### Films that contain silicon: minimum direct gap, ionisation energy and electron affinity

Calculations with HSE06@PBE, performed in GPAW, yield the minimum direct gap, ionisation energy and electron affinity of the 16 films that contain silicon listed below. Before these calculations, the structures were relaxed with PBE.

```
crystal	crystal structure	film	minimum direct gap (eV)	ionisation energy (eV)	electron affinity (eV)
SiGe4(001)	C2/m	16.5 Å, H-capped	1.41	4.90	3.49
SiSn(10-10)	wurtzite	7.4 Å, H-capped	1.61	4.95	3.38
Y2Si3N4O3(100)	P-42_1m	7.6 Å	2.68	5.16	2.51
SiGe3(10-10)	P6_3mc	3.5 Å, H-capped	2.37	5.32	2.97
Si3Ge2(100)	C2/m	5.7 Å, H-capped	2.30	5.32	3.02
SiSnC2(110)	I-42d	10.1 Å	1.36	5.61	4.39
ZnSiP2(110)	I-42d	13.4 Å	1.75	6.03	4.46
MgSiN2(11-20)	P3m1	4.7 Å	2.79	6.05	3.28
ZnSiN2(11-20)	R-3m	8.5 Å	2.50	6.24	3.74
SiSe2(110)	I-42d	6.3 Å	2.78	6.78	4.02
HfSiO4(001)	P2_1/c	5.0 Å	5.05	7.40	2.35
Y2Si2O7(110)	C2/m	16.3 Å	5.89	7.64	1.74
Si2N2O(110)	Cmc2_1	9.4 Å	5.28	7.68	2.60
In2Si2O7(110)	C2/m	5.2 Å	3.77	8.62	4.94
SiO2(0001)	P3_221	5.5 Å	5.39	9.67	4.36
SiGeO4(110)	I4_1md	6.5 Å	4.62	9.84	5.22
```

A larger minimum direct gap goes, as a rule, with a higher ionisation energy. A counterexample is provided by Y2Si3N4O3(100) and ZnSiP2(110). The minimum direct gap is 2.68 eV for Y2Si3N4O3(100) and 1.75 eV for ZnSiP2(110), so that of Y2Si3N4O3(100) is larger. The ionisation energy is 5.16 eV for Y2Si3N4O3(100) and 6.03 eV for ZnSiP2(110), so that of Y2Si3N4O3(100) is lower. Of the crystals listed, 7 contain oxygen. Their mean minimum direct gap is 4.67 eV, while that of the others is 2.10 eV. With respect to the minimum direct gap, the extremes are Y2Si2O7(110) at 5.89 eV and SiSnC2(110) at 1.36 eV.